## The distance to the site's neighbours and change in volume per atom of point defects in crystals that contain indium from calculation

Listed below are the distance to the site's neighbours and change in volume per atom of 9 point defects in crystals that contain indium. All values were calculated with MACE-MPA-0 in MACE.

| crystal | crystal structure | defect | mean distance to neighbours (Å) | change in volume (%) |
|---|---|---|---|---|
| InS | Pnnm | Cd-doped, cell of 32 atoms | 2.6625 | -0.627 |
| InIr3 | Cu3Au type | Cd-doped, cell of 32 atoms | 2.8002 | -0.264 |
| InNi3 | Cu3Au type | Ga-doped, cell of 32 atoms | 2.5651 | -1.406 |
| Ga5InAs6 | Pm | Si-doped, cell of 48 atoms | 2.4013 | -0.074 |
| Sc3In2N5 | C2/m | Zn-doped, cell of 30 atoms | 2.3100 | -1.049 |
| GaInSb2 | P3m1 | 25% Te | 2.8432 | 3.583 |
| InAlN2 | I-42d | Ge-doped, +1.2% biaxial strain in the (001) plane, cell of 32 atoms | 1.9649 | -0.550 |
| Mg2InAgTe4 | I-42m | Sc-doped, cell of 40 atoms | 2.8052 | 0.037 |
| Al2In4Sb3As3 | P3m1 | Sn-doped, cell of 36 atoms | 2.7280 | 0.189 |

GaInSb2 with 25% Te has the largest distance to the site's neighbours in the table (2.8432 Å), and Ge-doped InAlN2 has the smallest distance to the site's neighbours (1.9649 Å). Where the distance to the site's neighbours is larger, the change in volume per atom is mostly larger as well. Ga-doped InNi3 runs against this tendency: its distance to the site's neighbours is larger than that of Ge-doped InAlN2 (2.5651 Å vs. 1.9649 Å), but its change in volume per atom is smaller (-1.406 % vs. -0.550 %).